A table of densities for crystals of space group Pm

For 13 crystals of space group Pm, densities were computed with the unnamed code at the PBE level and are collected below. The formula alone determines the mean atomic mass listed in the table.

```
crystal	density (g/cm³)	mean atomic mass (u)
HfO2	10.223	70.16
PbO	10.203	111.60
SnO2	6.633	50.24
NbP	6.427	61.94
Sn3PbS4	5.568	86.45
MgW2Br4O4	5.144	70.51
BaS	4.285	84.70
Zr2BeS4	3.990	45.67
GaAl3As4	3.969	56.29
Rb3NaO2	3.210	51.90
Al4N3	3.013	21.42
AlN	2.877	20.49
LiBH3	0.917	4.15
```

The data show a tendency for density to be higher where mean atomic mass is higher. An exception is BaS, whose mean atomic mass of 84.70 u exceeds that of SnO2 (50.24 u), yet whose density (4.285 g/cm³) is lower than that of SnO2 (6.633 g/cm³). Because density is mean atomic mass over volume per atom, the larger volume per atom of BaS (32.83 Å³, against 12.58 Å³ for SnO2) makes it less dense than SnO2, even though its atoms are heavier. Across the set, density spans 0.917 g/cm³ (LiBH3) to 10.223 g/cm³ (HfO2). Among the 5 crystals that contain oxygen, the mean density is 7.083 g/cm³. For all others it is 3.881 g/cm³.